Data on ionisation energy and band gap for films that contain oxygen

For 7 films that contain oxygen, the table reports ionisation energy and band gap. All entries come from PBE+U calculations run in SIESTA.

| crystal | crystal structure | film | ionisation energy (eV) | band gap (eV) |
|---|---|---|---|---|
| TiO2(010) | Pnma | 5.7 Å | 7.653 | 3.629 |
| BiVO4(110) | I4_1/amd | 7.8 Å | 7.361 | 2.396 |
| Zr2Ti2SO7(100) | – | 8 Å, S at the surface | 7.200 | 3.111 |
| Zr2Ti2SeO7(100) | – | 8 Å, Se at the surface | 6.956 | 2.775 |
| HfTiO4(100) | I-4m2 | 7.8 Å | 6.629 | 3.117 |
| ZrTiO4(001) | P2/c | 10.2 Å | 5.883 | 2.382 |
| Cu2O(111) | Pn-3m | 7.5 Å | 4.972 | 0.805 |

At 3.629 eV, the band gap of TiO2(010) is the largest listed. Cu2O(111) sits at the other end with 0.805 eV. Crystals with a higher ionisation energy mostly have a larger band gap as well, though not without exceptions. For BiVO4(110) (ionisation energy 7.361 eV, band gap 2.396 eV) and HfTiO4(100) (ionisation energy 6.629 eV, band gap 3.117 eV), the tendency fails: the higher ionisation energy belongs to BiVO4(110), yet its band gap is smaller.